Mean nearest-neighbour distance and band gap across a set of crystals that contain caesium

Using Quantum ESPRESSO with PBEsol, I calculated the mean nearest-neighbour distance and band gap of 18 crystals that contain caesium, as listed below. The mean atomic mass did not need a calculation and simply followed from the chemical formula.

| crystal | structure | mean atomic mass (u) | mean nearest-neighbour distance (Å) | band gap (eV) |
|---|---|---|---|---|
| CsRbSCl6 | P4/nmm | 51.5 | 2.58 | 2.21 |
| Cs3NbO8 | I-42m | 51.6 | 1.89 | 2.90 |
| Cs2HgBiF6 | Fm-3m | 78.9 | 2.50 | 0.00 |
| Cs3AuS | P6_3/mmc | 125.6 | 3.37 | 1.81 |
| Cs2MnH6 | Fm-3m | 36.3 | 1.99 | 2.34 |
| CsNb2BiO7 | P4/mmm | 58.2 | 2.10 | 1.58 |
| CsC8 | P6/mmm | 25.4 | 1.63 | 0.00 |
| CsPbCl3 | Amm2 | 89.3 | 2.97 | 2.07 |
| CsInS2 | R-3m | 78.0 | 2.84 | 1.93 |
| CsSbO3 | cubic perovskite | 60.5 | 2.24 | 0.00 |
| Cs4NaLiSb2Cl12 | I4/mmm | 61.5 | 2.82 | 1.04 |
| CsNaSe | P4/nmm | 78.3 | 2.98 | 1.37 |
| CsAgF3 | I4/mcm | 59.6 | 2.32 | 0.00 |
| CsAgPb2I6 | P4/mmm | 141.7 | 3.30 | 0.55 |
| Cs2KInI6 | Fm-3m | 118.1 | 3.22 | 1.28 |
| CsPbBr3 | Pnma | 116.0 | 3.09 | 2.76 |
| CsTiF3 | cubic perovskite | 47.6 | 2.31 | 0.00 |
| CsAgO | I4/mmm | 85.6 | 2.33 | 1.42 |

Crystals with a higher mean atomic mass mostly had a larger mean nearest-neighbour distance as well. One exception was CsSbO3: its mean atomic mass was higher than that of CsRbSCl6 (60.5 u against 51.5 u), yet its mean nearest-neighbour distance was smaller (2.24 Å against 2.58 Å). In terms of mean nearest-neighbour distance, Cs3AuS was at the top with 3.37 Å and CsC8 at the bottom with 1.63 Å.

Some of these crystals exist only on paper, and calculations like these did not tell whether all of them can be made.